The following table summarises the surface energy and mean nearest-neighbour distance obtained so far for 10 films with (001) faces. Every value comes from a calculation with PET-MAD-S 1.6, run in UPET.

```
crystal       crystal structure    film  surface energy (J/m²)  mean nearest-neighbour distance (Å)
TiTa2C3(001)               Immm  14.0 Å                   3.88                                2.162
RuSi(001)                 P2_13  21.3 Å                   2.33                                2.389
IrSi(001)                  Pnma   6.3 Å                   2.16                                2.347
HfO2(001)                  Pbca  15.3 Å                   1.87                                2.052
WSiGe(001)                 Cmcm  11.6 Å                   1.69                                2.568
ZnCu2(001)                 Cmcm   7.4 Å                   1.60                                2.518
TiSe(001)                  Pnma  15.7 Å                   0.97                                2.537
In(001)                  I4/mmm   9.1 Å                   0.44                                3.301
SnTe(001)             rock salt   9.4 Å                   0.26                                3.097
PbS(001)              rock salt  11.9 Å                   0.16                                2.705
```

In most cases, the crystals whose mean nearest-neighbour distance is larger are those whose surface energy is lower. Against this trend, RuSi(001) combines a larger mean nearest-neighbour distance than HfO2(001) (2.389 Å versus 2.052 Å) with a surface energy that is higher (2.33 J/m² versus 1.87 J/m²). Among these crystals, TiTa2C3(001) has the highest surface energy, at 3.88 J/m², while PbS(001) has the lowest, at 0.16 J/m².